Table of maximum gap near the Fermi level and maximum atomic spin moment for point defects in crystals that contain zirconium

The table lists 6 point defects in crystals that contain zirconium with their maximum gap near the Fermi level and maximum atomic spin moment. All values were calculated with r2SCAN+rVV10 in VASP 6.6.1. The crystal structures had been relaxed beforehand with r2SCAN.

\begin{tabular}{lrrrr}
\hline
crystal & crystal structure & defect & max. gap near the Fermi level (eV) & max. spin moment of an atom (μB) \\
\hline
Zr3Si3N8 & R3 & Ge-doped, cell of 28 atoms & 0.6 & 0.109 \\
Mg2ZrO4 & I-42d & 12.5\% N & 1.8 & 0.556 \\
ZrBN2Cl & I-4m2 & O-doped, cell of 25 atoms & 2.7 & 0.275 \\
Zr3SiO8 & P-43m & Si vacancy, cell of 47 atoms & 2.9 & 0.683 \\
ZrO2 & Pca2\_1 & 25\% Cd & 3.3 & 0.499 \\
ZrSiO4 & I4\_1/amd & Ta-doped, cell of 48 atoms & 4.1 & 0.749 \\
\hline
\end{tabular}

The maximum gap near the Fermi level spans a range from 0.6 eV for Ge-doped Zr3Si3N8 to 4.1 eV for Ta-doped ZrSiO4. The maximum atomic spin moment and the maximum gap near the Fermi level tend to rise together. Where the maximum atomic spin moment is larger, the maximum gap near the Fermi level is mostly larger too. Compare Mg2ZrO4 with 12.5% N and O-doped ZrBN2Cl. The maximum atomic spin moment of Mg2ZrO4 with 12.5% N is larger, at 0.556 μB against 0.275 μB. Yet its maximum gap near the Fermi level is smaller: 1.8 eV against 2.7 eV.